The table below lists the calculated maximum shift of a host atom and outward shift of the neighbours of 11 point defects in crystals that contain oxygen. All values were obtained with CHGNet 0.3.0 in the chgnet package.

| crystal | crystal structure | defect | max. shift of a host atom (Å) | mean outward shift of neighbours (Å) |
|---|---|---|---|---|
| Li2TaNbO6 | R3 | Li-on-Nb antisite, cell of 40 atoms | 0.41 | 0.21 |
| Lu2TaNbO8 | P2 | Lu vacancy (site 2 of 2), cell of 23 atoms | 0.30 | 0.18 |
| NaAlSi2O6 | C2/c | O vacancy (site 2 of 3), cell of 39 atoms | 0.27 | −0.13 |
| MgCdO2 | P3m1 | Cd vacancy, cell of 35 atoms | 0.23 | 0.08 |
| Ga2O3 | Ia-3 | Ga vacancy (site 1 of 2), cell of 39 atoms | 0.21 | 0.06 |
| Ti2MnNiO6 | R3 | Ti-on-Mn antisite, cell of 40 atoms | 0.19 | −0.15 |
| W3MoO12 | P4mm | W vacancy (site 1 of 3), cell of 31 atoms | 0.17 | 0.01 |
| Ba2SrTi3O9 | Pmm2 | O vacancy (site 5 of 6), cell of 29 atoms | 0.13 | 0.11 |
| MgZn2O3 | R3 | O vacancy (site 3 of 4), cell of 23 atoms | 0.12 | 0.11 |
| WO3 | ReO3 type | O vacancy, cell of 31 atoms | 0.09 | 0.07 |
| ScFe2BiO6 | R3 | Sc-on-Fe antisite (3-fold site), cell of 40 atoms | 0.07 | 0.07 |

Within this table, the maximum shift of a host atom and the outward shift of the neighbours show no clear relation to each other.